We report the volume per atom and density of 10 crystals of space group P-6m2 that contain selenium, calculated at the PBE+D3(BJ) level with the unnamed code. The mean atomic mass is not a calculated quantity but follows directly from the chemical formula.

| crystal | mean atomic mass (u) | volume per atom (Å³) | density (g/cm³) |
|---|---|---|---|
| NaGaSeS | 51 | 24.72 | 3.42 |
| NaGaTeSe | 75 | 29.67 | 4.19 |
| GaInSeS | 74 | 25.28 | 4.85 |
| ScNbSe4 | 76 | 22.26 | 5.64 |
| YAsTe2Se2 | 96 | 26.95 | 5.93 |
| YVTe2Se2 | 92 | 25.32 | 6.04 |
| TaMo2SnSe6S2 | 86 | 20.60 | 6.92 |
| NbVW2Se4S4 | 80 | 18.66 | 7.09 |
| NbReSe2S2 | 84 | 19.16 | 7.24 |
| TiWSe4 | 91 | 20.41 | 7.43 |

Across the table, the volume per atom spans from 18.66 Å³ in NbVW2Se4S4 up to 29.67 Å³ in NaGaTeSe. A larger volume per atom is, for the most part, accompanied by a lower density. YAsTe2Se2 and NaGaSeS run counter to this tendency. The volume per atom of YAsTe2Se2 (26.95 Å³) exceeds that of NaGaSeS (24.72 Å³), whereas the density of YAsTe2Se2 (5.93 g/cm³) is higher than that of NaGaSeS (3.42 g/cm³). The atoms of YAsTe2Se2 are heavier on average than those of NaGaSeS (96 u against 51 u), and this accounts for its greater density in spite of its larger volume per atom. Averaged over the 3 crystals that contain tellurium, the volume per atom is 27.31 Å³. For the other crystals the mean is 21.58 Å³.